**On the maximum zone-centre phonon frequency without LO shift, density and mean nearest-neighbour distance of crystals of space group P3m1**

We calculated the maximum zone-centre phonon frequency without LO shift, density and mean nearest-neighbour distance of 6 crystals of space group P3m1 with PET-MAD-S 1.6, using UPET 0.3.1, and the results are given below.

```
crystal      max. phonon at Γ, no LO shift (cm⁻¹)  density (g/cm³)  mean nearest-neighbour distance (Å)
InCuAu2                                       209             13.3                               2.7839
Mg2Zn2TeSe3                                   330              4.3                               2.5391
AlB2Sb3                                       583              5.3                               2.3524
Si4Sn3C5                                     1491              5.0                               2.0148
ScAl2GaN4                                     804              4.0                               1.9246
AlGa2N3                                       762              5.2                               1.9174
```

Si4Sn3C5 had the highest maximum zone-centre phonon frequency without LO shift, 1491 cm⁻¹, and InCuAu2 the lowest, 209 cm⁻¹. Where the mean nearest-neighbour distance was larger, the maximum zone-centre phonon frequency without LO shift was usually lower. Si4Sn3C5 and AlGa2N3 went against this. Si4Sn3C5 had the larger mean nearest-neighbour distance, 2.0148 Å against 1.9174 Å, but its maximum zone-centre phonon frequency without LO shift, 1491 cm⁻¹, was higher than the 762 cm⁻¹ of AlGa2N3.